Computed elastic constant C44, density, elastic constant C13 and elastic constant C11 for crystals of three elements

In this table, 17 crystals of three elements appear with their elastic constant C44, density, elastic constant C13 and elastic constant C11. None of the numbers were measured. All were calculated with SevenNet-l3i5 in SevenNet.

<table>
<tr><th>crystal</th><th>C44 (GPa)</th><th>density (g/cm³)</th><th>C13 (GPa)</th><th>C11 (GPa)</th></tr>
<tr><td>Ga5As4P (R3m)</td><td>27.8</td><td>4.9</td><td>35</td><td>109</td></tr>
<tr><td>Zr3C2N (I4/mmm)</td><td>125.4</td><td>6.7</td><td>121</td><td>416</td></tr>
<tr><td>Hf2TiC3 (P-3m1)</td><td>188.5</td><td>10.3</td><td>142</td><td>477</td></tr>
<tr><td>RuBiO3 (R3m)</td><td>47.1</td><td>8.7</td><td>93</td><td>169</td></tr>
<tr><td>In4Sb3P (P-4m2)</td><td>18.6</td><td>5.2</td><td>34</td><td>63</td></tr>
<tr><td>InNiSb2 (P-4m2)</td><td>6.4</td><td>6.1</td><td>41</td><td>77</td></tr>
<tr><td>Si6SnPb (P-42m)</td><td>28.6</td><td>4.1</td><td>40</td><td>90</td></tr>
<tr><td>CuAgSn3 (P3m1)</td><td>9.8</td><td>7.5</td><td>50</td><td>71</td></tr>
<tr><td>BaMg4Si3 (P4/mmm)</td><td>22.7</td><td>2.9</td><td>37</td><td>83</td></tr>
<tr><td>Si2Sn3Pb3 (P3m1)</td><td>7.4</td><td>6.1</td><td>33</td><td>51</td></tr>
<tr><td>Sr2Ti2O5 (P4/mmm)</td><td>52.2</td><td>4.8</td><td>59</td><td>266</td></tr>
<tr><td>Sn2CO (R-3m)</td><td>6.3</td><td>7.3</td><td>81</td><td>176</td></tr>
<tr><td>TiIn3O6 (R3)</td><td>47.1</td><td>6.3</td><td>92</td><td>225</td></tr>
<tr><td>Ni2IrSi6 (I4/mmm)</td><td>31.1</td><td>6.2</td><td>163</td><td>200</td></tr>
<tr><td>ZrRu3B2 (P6/mmm)</td><td>100.2</td><td>9.0</td><td>206</td><td>342</td></tr>
<tr><td>TiMoN2 (P4/mmm)</td><td>12.9</td><td>7.2</td><td>158</td><td>290</td></tr>
<tr><td>ZnGaCu2 (P4/mmm)</td><td>14.2</td><td>8.1</td><td>104</td><td>144</td></tr>
</table>

- A higher elastic constant C13 usually goes with a higher density in this table, with some exceptions.
- For Ni2IrSi6 and RuBiO3 the tendency is reversed: elastic constant C13 163 GPa against 93 GPa, density 6.2 g/cm³ against 8.7 g/cm³, so Ni2IrSi6 has the higher elastic constant C13 but the lower density.
- Of all entries, Hf2TiC3 has the highest density (10.3 g/cm³) and BaMg4Si3 the lowest (2.9 g/cm³).